This table collects 8 crystals of three elements. Their minimum optical phonon frequency, maximum zone-centre phonon frequency without LO shift and volume per atom were calculated with UPET at the PET-MAD-S 1.6 level.

| crystal | min. optical phonon at Γ (cm⁻¹) | max. phonon at Γ, no LO shift (cm⁻¹) | volume per atom (Å³) |
|---|---|---|---|
| HfTiN2 (C2) | 117 | 605.7 | 10.666 |
| HfWC (P3m1) | 107 | 632.0 | 13.847 |
| HfTi5N6 (P-6m2) | 86 | 710.2 | 9.827 |
| ZrHf4N5 (I4/mmm) | 74 | 509.8 | 11.730 |
| Ga7AsP6 (R3m) | 42 | 382.8 | 20.566 |
| Au4BrN (I-4m2) | 39 | 491.5 | 19.064 |
| Be2HgP2 (P-3m1) | -51 | 467.5 | 15.635 |
| WMoO6 (P4mm) | -178 | 992.1 | 14.065 |

There is a general trend in the table for the maximum zone-centre phonon frequency without LO shift to be lower where the volume per atom is larger. The trend does not hold for WMoO6 and HfTiN2. WMoO6 has a larger volume per atom than HfTiN2 (14.065 Å³ and 10.666 Å³). Its maximum zone-centre phonon frequency without LO shift of 992.1 cm⁻¹ is still higher than the 605.7 cm⁻¹ of HfTiN2. The largest volume per atom in this set belongs to Ga7AsP6 (20.566 Å³). The smallest belongs to HfTi5N6 (9.827 Å³). If you split the table, the 4 crystals that contain hafnium come to a mean volume per atom of 11.518 Å³, compared with 17.332 Å³ for the rest. Some entries in the phonon table may be negative. These are imaginary frequencies, and their presence means that the structure is not stable in this form.